# Band gap, electron affinity and surface energy relative to the bulk and H2 for films that contain tin

The band gap, electron affinity and surface energy relative to the bulk and H2 given below for 11 films that contain tin were obtained from PBE calculations performed with Quantum ESPRESSO 7.5.

```
crystal          crystal structure             film  band gap (eV)  electron affinity (eV)  surface energy against bulk and H2 (J/m²)
Ge2Sn(010)                    Imm2  6.4 Å, H-capped           0.72                    3.99                                      0.425
SnC(110)               zinc blende  5.4 Å, H-capped           2.36                    2.36                                     −0.247
GeSn(010)                     Imm2  6.6 Å, H-capped           0.78                    3.83                                      0.400
SiSn(0001)                   P-6m2  7.0 Å, H-capped           0.41                    4.15                                      0.408
Si3GeSn2(11-20)               P3m1  8.4 Å, H-capped           1.08                    3.49                                      0.150
SiGeSn2(110)                  C2/m  6.1 Å, H-capped           1.56                    3.58                                      0.448
Si2GeSn(11-20)                P3m1  8.2 Å, H-capped           1.40                    3.37                                      0.160
Si2GeSn3(010)                 Imm2  6.5 Å, H-capped           0.36                    3.98                                      0.328
Si3Sn(11-20)                  P3m1  8.1 Å, H-capped           1.51                    3.27                                      0.097
Ge3Sn(11-20)                  P3m1  6.3 Å, H-capped           1.65                    3.32                                      0.319
Si2Ge3Sn(100)               Pmn2_1  4.1 Å, H-capped           1.89                    3.10                                      0.247
```

Across the table, the surface energy relative to the bulk and H2 is highest for SiGeSn2(110) (0.448 J/m²) and lowest for SnC(110) (−0.247 J/m²). As a rule, though not in every case, the electron affinity is larger for crystals whose surface energy relative to the bulk and H2 is higher.

The trend does not hold for SiGeSn2(110) and SiSn(0001). The surface energy relative to the bulk and H2 is higher for SiGeSn2(110) (0.448 J/m²) than for SiSn(0001) (0.408 J/m²), but the electron affinity of SiGeSn2(110), 3.58 eV, is smaller than the 4.15 eV of SiSn(0001). Of the crystals listed, 8 contain germanium. Their surface energy relative to the bulk and H2 averages 0.310 J/m², whereas the remaining crystals average 0.086 J/m².